Calculated density of states near the Fermi level, degree of spin polarisation near the Fermi level and maximum atomic spin moment of crystals that contain oxygen

This table records the density of states near the Fermi level, degree of spin polarisation near the Fermi level and maximum atomic spin moment calculated for 16 crystals that contain oxygen. VASP was used with rSCAN throughout. Before these calculations, all structures had been relaxed with r2SCAN. Not all of the crystals here are known to be makeable. Calculations of this kind did not decide this, and some exist only on paper.

| crystal | DOS within 0.2 eV of the Fermi level (states/eV per atom) | degree of spin polarisation (%) | max. spin moment of an atom (μB) |
|---|---|---|---|
| Fe3TeO6 (R3) | 0.79 | 13 | 3.9 |
| In2CuGeO6 (P-6m2) | 0.08 | 47 | 0.7 |
| Ba2NbRuO6 (P4/mmm) | 0.20 | 71 | 0.9 |
| SrMnInO4 (I4mm) | 0.20 | 73 | 3.6 |
| Ba2TaRuO6 (P4/mmm) | 0.21 | 78 | 0.8 |
| Sr2ZrRuO6 (P4/mmm) | 0.20 | 87 | 1.6 |
| CdCoO2 (P4/mmm) | 0.25 | 92 | 2.7 |
| NiBiO3 (R3m) | 0.13 | 98 | 1.0 |
| KRu2BiO6 (Imm2) | 0.29 | 99 | 1.4 |
| SrCrInO4 (I4mm) | 0.11 | 100 | 2.7 |
| La2AlRuO6 (R-3) | 0.43 | 100 | 0.8 |
| AlRuBi2O6 (R-3) | 0.42 | 100 | 0.8 |
| AlRuBi2O6 (R-3m) | 0.29 | 100 | 0.8 |
| CrO2 (P4_2/mnm) | 0.17 | 100 | 2.3 |
| VO2 (P4_2/mnm) | 0.46 | 100 | 1.1 |
| FeRuBi2O6 (R-3m) | 0.29 | 100 | 4.0 |

The degree of spin polarisation near the Fermi level and the density of states near the Fermi level appeared unrelated across the table.